Calculated maximum atomic spin moment and gap between filled and empty levels of point defects in crystals that contain aluminium

Below are the maximum atomic spin moment and gap between filled and empty levels of 13 point defects in crystals that contain aluminium. All values come from calculations with HSE06 in VASP 6.6.1. The structures used here come from an earlier relaxation with PBE.

| crystal | crystal structure | defect | max. spin moment of an atom (μB) | gap between filled and empty levels (eV) |
|---|---|---|---|---|
| Al4As3P | Pmm2 | P vacancy, cell of 31 atoms | 0.090 | 0.2 |
| RbKAl2Ge2O8 | P3 | 12.5% H | 0.305 | 1.3 |
| AlGaO3 | C2/m | 25% Pb | 0.243 | 0.6 |
| AlGaCu2O4 | P-3m1 | Zn-doped, cell of 32 atoms | 0.188 | 0.6 |
| ScAlSb2 | R3m | Mg-doped, cell of 28 atoms | 0.053 | 0.2 |
| Al5GaP6 | Cm | Al vacancy (site 1 of 5), cell of 35 atoms | 0.287 | 0.8 |
| Al2CdTe4 | I-4 | Au-doped, cell of 35 atoms | 0.145 | 0.3 |
| AlCuO2 | P6_3/mmc | Hg-doped, cell of 32 atoms | 0.115 | 0.0 |
| Al2Ga3InP6 | P3m1 | P vacancy (site 3 of 6), cell of 35 atoms | 0.125 | 0.0 |
| AlIn2N3 | Cmc2_1 | Al vacancy, cell of 23 atoms | 0.569 | 0.9 |
| ScAl3N4 | Cm | Hf-doped, cell of 32 atoms | 0.203 | 0.7 |
| Al2AsP | R3m | Al-on-P antisite (site 2 of 2), cell of 32 atoms | 0.203 | 0.0 |
| AlAs | zinc blende | Al vacancy, cell of 53 atoms | 0.304 | 0.8 |

As a tendency, a larger gap between filled and empty levels goes with a larger maximum atomic spin moment. A few crystals may depart from it. Compare the P vacancy in Al4As3P with the Al-on-P antisite in Al2AsP: the gap between filled and empty levels is larger for the P vacancy in Al4As3P (0.2 eV) than for the Al-on-P antisite in Al2AsP (0.0 eV), while the maximum atomic spin moment of the P vacancy in Al4As3P (0.090 μB) is smaller than that of the Al-on-P antisite in Al2AsP (0.203 μB). This is an exception to the tendency.